**Calculated basal-plane product of resistivity and mean free path and mean nearest-neighbour distance of crystals of two elements**

I computed the basal-plane product of resistivity and mean free path and mean nearest-neighbour distance of 11 crystals of two elements at the r2SCAN level with the unnamed plane-wave code, and the table below summarizes the values.

```
crystal  structure  basal-plane product of resistivity and mean free path (×10⁻¹⁶ Ω m²)  mean nearest-neighbour distance (Å)
Y3N2          R-3m                                                                16.30                                 2.40
MgPd3       I4/mmm                                                                16.18                                 2.77
Nb3In       P4/mmm                                                                13.75                                 2.87
InPd       WC type                                                                 9.67                                 2.77
AgAu5          R32                                                                 9.23                                 2.89
TiGa        P4/mmm                                                                 8.99                                 2.79
Al4Ag         I4/m                                                                 8.18                                 2.82
AgSb       WC type                                                                 8.04                                 3.02
NbS      NiAs type                                                                 7.53                                 2.52
AgRh          P3m1                                                                 7.15                                 2.69
TaW         P4/mmm                                                                 6.33                                 2.78
```

I could not identify a clear trend linking the mean nearest-neighbour distances to the basal-plane products of resistivity and mean free path in this set.